Net spin moment per atom and volume per atom for a set of crystals of space group P3m1

We calculated the net spin moment per atom and volume per atom of 8 crystals of space group P3m1. The method was PBE, and the program was VASP. The results fill the table below.

```
crystal,net moment per atom (μB),volume per atom (Å³)
Cr2W2P3N,0.3,12.7
Ta3AlFe8,0.0,12.8
MgMnO2,1.2,12.9
NiPd,0.5,13.3
Hf3Fe8W,1.0,13.6
Co5CuAg6,0.7,14.6
MnZnSeS,1.2,23.0
Mg2Mn4SeS5,1.7,23.2
```

Crystals with a larger net spin moment per atom mostly have a larger volume per atom as well. The rule is not strict, though. Not every crystal fits. MgMnO2 has a larger net spin moment per atom than Co5CuAg6, 1.2 μB against 0.7 μB. Yet its volume per atom is smaller, 12.9 Å³ against 14.6 Å³. On average, the volume per atom is 19.7 Å³ for the 3 crystals that contain manganese, and 13.4 Å³ for the others. The volume per atom ranges from 12.7 Å³ for Cr2W2P3N up to 23.2 Å³ for Mg2Mn4SeS5.